For 10 films that contain indium, the minimum direct gap, electron affinity and ionisation energy were calculated in VASP with SCAN. The results are tabulated here. All structures had been relaxed with r2SCAN prior to the calculations.

| crystal | crystal structure | film | minimum direct gap (eV) | electron affinity (eV) | ionisation energy (eV) |
|---|---|---|---|---|---|
| Ga2InAs3(010) | Imm2 | 6.2 Å | 1.13 | 4.86 | 5.17 |
| InAgSe2(110) | I-42d | 6.4 Å | 1.68 | 4.21 | 5.89 |
| AlIn2AsP2(010) | Cm | 10.3 Å | 1.66 | 4.10 | 5.46 |
| Ga2InSb3(100) | I-4m2 | 8.9 Å | 0.53 | 4.07 | 4.60 |
| LiInSe2(010) | Pna2_1 | 12.6 Å | 2.24 | 4.06 | 6.31 |
| In3SbAs2(100) | I-4m2 | 8.8 Å | 0.76 | 4.04 | 4.81 |
| In3SbAsP(010) | Cm | 8.7 Å | 1.13 | 3.91 | 5.05 |
| InAlSb2(11-20) | P3m1 | 8.9 Å | 1.47 | 3.90 | 5.07 |
| AlIn2SbAs2(100) | Imm2 | 4.4 Å | 1.55 | 3.74 | 5.29 |
| Sc2InN3(10-10) | P-3m1 | 11.1 Å | 0.52 | 3.31 | 3.76 |

In most cases, the ionisation energy is higher where the minimum direct gap is larger. InAlSb2(11-20) runs against this: its minimum direct gap is larger than that of Ga2InAs3(010) (1.47 eV against 1.13 eV), yet its ionisation energy is lower (5.07 eV against 5.17 eV). Of all entries, LiInSe2(010) shows the largest minimum direct gap (2.24 eV) and Sc2InN3(10-10) the smallest minimum direct gap (0.52 eV).